Using CP2K 2026.2 at the PBE+D4 level, we obtained the density and effective electron mass of 18 crystals that contain oxygen, as listed below.

```
crystal,structure,density (g/cm³),electron mass (mₑ)
AlGaO3,R3m,4.890,0.32
Sr2SeSO2,Cc,4.057,0.73
AgPH2O2,C2/m,3.584,0.73
NaBiO2,C2/c,7.097,0.36
Li2AlGaO4,Pc,3.454,0.45
Bi2SeO2,I4/mmm,9.448,0.16
KAgO,I4/mmm,4.035,0.62
Mg5ZnO6,Cmmm,4.024,0.30
RbAgO,I4/mmm,4.644,0.56
NaAgO,I4/mmm,4.730,0.54
LiPH2O2,C2/m,1.601,1.02
LiAlO2,R-3m,3.403,0.51
NaLiCO3,C2/m,2.274,0.69
MgZn2O3,I-4m2,4.616,0.21
CsAgO,I4/mmm,5.144,0.50
CaO2,I4/mmm,3.237,1.37
Zn3CdO4,Amm2,5.594,0.10
AlPO4,P6_3mc,1.885,0.63
```

The effective electron mass ranges from 0.10 mₑ for Zn3CdO4 to 1.37 mₑ for CaO2. A higher density mostly goes together with a smaller effective electron mass. Exceptions do occur. Sr2SeSO2 has a higher density than LiAlO2 (4.057 g/cm³ against 3.403 g/cm³), yet its effective electron mass is larger (0.73 mₑ against 0.51 mₑ). For NaAgO 0.54 mₑ, KAgO 0.62 mₑ, RbAgO 0.56 mₑ, CsAgO 0.50 mₑ, the steps down the group change the effective electron mass in both directions.